Calculated band gaps of crystals of space group P2_1/c

We report the band gaps of 7 crystals of space group P2_1/c. The values were obtained from optB88-vdW calculations in VASP 6.6.1. The calculations used structures that had previously been relaxed with PBEsol. The column for mean atomic mass is derived from the formula, not from the calculations.

```
crystal  band gap (eV)  mean atomic mass (u)
ZrHfSe4           0.00                    98
HfO2              4.04                    70
NiSeS             0.00                    57
HfTiO4            2.15                    48
ZrO2              3.68                    41
NbVO4             0.00                    35
TiO2              2.27                    27
```

We find no clear link between the mean atomic mass and the band gap in this set. Along TiO2 2.27 eV, ZrO2 3.68 eV, HfO2 4.04 eV, where only one element changes down a group, each step raises the band gap.